### Table of density and mean nearest-neighbour distance for crystals of space group Pmma

The table below lists the density and mean nearest-neighbour distance of 17 crystals of space group Pmma, calculated with PET-OMat-S in UPET 0.3.1. The mean atomic mass in the table is not a result of the calculations but follows directly from the formula.

```
crystal,density (g/cm³),mean atomic mass (u),mean nearest-neighbour distance (Å)
RhIrW2,18.27,166,2.7279
NbIr,14.50,143,2.7802
TiPt,12.87,121,2.7453
NaLiBi2Te4,6.22,120,3.1065
MgPb,7.25,116,3.2498
AgHgSCl,5.73,94,2.5089
FeNi2Pt,12.31,92,2.5013
LaSc,4.95,92,3.3928
Nb2Co2CuAg,9.11,79,2.5396
SiSn,4.40,73,2.5395
MgCd,5.26,68,3.0611
CrWN2,11.84,66,2.1043
SnC,5.81,65,2.0566
Li2BiSbS4,4.52,59,2.5913
FeCoNi2,8.78,58,2.4821
GeC,5.64,42,1.9323
SiC,3.09,20,1.8464
```

In terms of mean nearest-neighbour distance, LaSc comes out on top with 3.3928 Å, and SiC at the bottom with 1.8464 Å. On the whole, mean atomic mass increases along with mean nearest-neighbour distance: where the mean nearest-neighbour distance is larger, the mean atomic mass is usually higher too. Exceptions exist, such as LaSc compared with RhIrW2. The mean nearest-neighbour distance of LaSc (3.3928 Å) is larger than that of RhIrW2 (2.7279 Å), but its mean atomic mass (92 u) is lower than 166 u. The series SiC 1.8464 Å, GeC 1.9323 Å, SnC 2.0566 Å differs only in one element, taken from successive rows of the same group. The mean nearest-neighbour distance rises steadily along it.